Here we compare 10 films with (110) faces by their ionisation energy, mean nearest-neighbour distance and band gap. The values are not measured but calculated, with PBEsol in the unnamed plane-wave code.

| crystal | crystal structure | film | ionisation energy (eV) | mean nearest-neighbour distance (Å) | band gap (eV) |
|---|---|---|---|---|---|
| MgSiO3(110) | Cmcm | 7.7 Å | 6.04 | 1.7677 | 2.8 |
| WSiO4(110) | I4_1md | 8.7 Å | 4.76 | 1.7379 | 0.3 |
| SnPbO3(110) | Cmcm | 6.2 Å | 5.50 | 2.0737 | 1.6 |
| ZnTe(110) | zinc blende | 6.4 Å | 5.21 | 2.5839 | 1.4 |
| MgVO3(110) | Cmcm | 14.0 Å | 3.88 | 1.7921 | 0.4 |
| CuCl(110) | zinc blende | 11.2 Å | 5.39 | 2.2347 | 1.5 |
| HgZnTe2(110) | I-42d | 8.9 Å | 5.05 | 2.6381 | 1.1 |
| TiO2(110) | Pbcn | 3.5 Å | 7.67 | 1.7868 | 3.2 |
| ZrO2(110) | P2_1/c | 3.6 Å | 6.49 | 1.9794 | 3.8 |
| Ca2Ti2MnO8(110) | C2/m | 10.4 Å | 5.38 | 1.9166 | 1.8 |

As a rule, though not always, the crystals whose band gap is larger are also those whose ionisation energy is higher. The tendency has exceptions. One is MgVO3(110), which has a larger band gap than WSiO4(110) (0.4 eV against 0.3 eV) but an ionisation energy of 3.88 eV, lower than the 4.76 eV of WSiO4(110).